Here are 11 crystals of three elements with their longitudinal speed of sound and elastic constant C33. The values come from r2SCAN calculations run in VASP.

| crystal | structure | longitudinal speed of sound (km/s) | C33 (GPa) |
|---|---|---|---|
| YB2C2 | P4/mbm | 9.0 | 229.9 |
| YSc2N3 | I4/mmm | 8.9 | 378.2 |
| ReMoO6 | P4mm | 7.5 | 227.7 |
| ZrHfN2 | P4/mmm | 6.9 | 591.5 |
| KNbO3 | R3m | 6.4 | 233.7 |
| Al3SbAs2 | I-4m2 | 5.6 | 104.9 |
| Y4As2S3 | P-6m2 | 5.1 | 138.9 |
| Ga2SiSe | I-42d | 5.1 | 103.5 |
| SrCd2P2 | P-3m1 | 4.6 | 98.3 |
| TlCuS2 | P-4m2 | 3.9 | 80.3 |
| AlAuTe2 | I-42d | 3.6 | 72.1 |

Crystals with a higher elastic constant C33 mostly have a higher longitudinal speed of sound as well, though not in every case. ZrHfN2 and YB2C2 go against this. ZrHfN2 has the higher elastic constant C33 of the two (591.5 GPa against 229.9 GPa), yet its longitudinal speed of sound is lower: 6.9 km/s against 9.0 km/s. Splitting the table: 3 crystals contain yttrium, and their mean longitudinal speed of sound is 7.7 km/s, against 5.5 km/s for the remaining ones.